# Worked example: outward shift of the neighbours and maximum shift of a host atom for point defects in crystals that contain vanadium

The table lists 17 point defects in crystals that contain vanadium together with their outward shift of the neighbours and maximum shift of a host atom. All values were calculated with PBEsol in Quantum ESPRESSO.

```
crystal   crystal structure                                                    defect  mean outward shift of neighbours (Å)  max. shift of a host atom (Å)
VGe3                  Pm-3n                               V vacancy, cell of 31 atoms                                 0.013                           0.02
VMn               CsCl type                        V-on-Mn antisite, cell of 32 atoms                                 0.019                           0.02
VW2N3                 P-6m2                 N vacancy (next to 6 W), cell of 23 atoms                                -0.027                           0.04
ZrV               CsCl type                              Zr vacancy, cell of 31 atoms                                 0.043                           0.04
VMo3N4                P-3m1                N vacancy (next to 6 Mo), cell of 31 atoms                                -0.002                           0.06
V3Si                  Pm-3n                        Si-on-V antisite, cell of 32 atoms                                 0.023                           0.08
Nb2VCN2              I4/mmm                               C vacancy, cell of 29 atoms                                -0.017                           0.10
V13Ni3               P4/mmm                Ni vacancy (site 1 of 3), cell of 31 atoms                                -0.115                           0.11
NbVC                   P3m1                               C vacancy, cell of 26 atoms                                 0.073                           0.12
V2AlC              P6_3/mmc                        C-on-Al antisite, cell of 32 atoms                                -0.062                           0.13
TaV2            cubic Laves                               V vacancy, cell of 23 atoms                                -0.150                           0.17
V2H                I4_1/amd                               V vacancy, cell of 23 atoms                                -0.142                           0.25
TaVO4                  Cmmm                              Ta vacancy, cell of 23 atoms                                 0.208                           0.27
VO2                P4_2/mnm                               V vacancy, cell of 23 atoms                                 0.117                           0.29
Ta2NbVC4               Pmm2          Nb-on-C antisite (site 4 of 4), cell of 32 atoms                                 0.218                           0.67
V2CrAuO7                 C2  O vacancy (next to 1 Au, 1 Cr and 1 V), cell of 32 atoms                                -0.360                           1.42
V2O5                   Pmmn                 O vacancy (3-fold site), cell of 27 atoms                                -0.057                           2.64
```

Sorting by the maximum shift of a host atom does not put the outward shift of the neighbours in any clear order. The two quantities appear unrelated here. Consider only the 4 crystals that contain oxygen. Their mean maximum shift of a host atom comes to 1.16 Å. The remaining crystals give a mean of 0.14 Å.